For 16 crystals that contain bismuth, we calculated the volume per atom, formation energy and density with PBE+D3(BJ), using CP2K, and collect the results in the following table. The mean atomic mass in the table is not a result of the calculations. It follows directly from the chemical formula.

```
crystal	structure	volume per atom (Å³)	mean atomic mass (u)	formation energy (eV/atom)	density (g/cm³)
LiBiI4	C2/m	36.466	121	-1.040	5.49
BaBiSe2Br	I4mm	35.150	117	-1.104	5.52
La4BiSb3	Pm-3m	34.342	141	-1.231	6.83
Ga2In2Bi3As	R3m	33.088	134	0.037	6.72
AgBiTeSe	R3m	32.735	131	-0.075	6.64
GaBi	zinc blende	32.612	139	0.055	7.10
BiSb3Te6	C2/m	32.411	134	-0.165	6.86
BiSb	NiAs type	32.203	165	0.083	8.53
CdSnBiP	R3m	31.248	118	0.052	6.26
AlInBiAs	Pmm2	30.133	106	-0.046	5.86
Ca2ZnBi2	Ibam	29.509	113	-0.639	6.34
AlGaBiAs	R3m	27.695	95	-0.037	5.71
NaBiS2	I4_1/amd	23.141	74	-0.875	5.31
AlBiS3	R3c	20.951	66	-0.791	5.26
Na2Bi2SeO3	Imm2	20.811	74	-1.021	5.89
KBiO3	R-3c	15.355	59	-1.125	6.40
```

At the two ends of the range in volume per atom are LiBiI4, with 36.466 Å³, and KBiO3, with 15.355 Å³. In most cases, a higher mean atomic mass goes together with a larger volume per atom. The trend does not hold for BiSb and LiBiI4. Although BiSb has the higher mean atomic mass of the two (165 u against 121 u), its volume per atom is smaller than that of LiBiI4 (32.203 Å³ against 36.466 Å³). BiSb3Te6 and BaBiSe2Br are likewise an exception, since BiSb3Te6 has the higher mean atomic mass, 134 u compared with 117 u, but a volume per atom that is smaller: 32.411 Å³ compared with 35.150 Å³. The calculations do not establish that every crystal listed can be made, and some of them exist only on paper.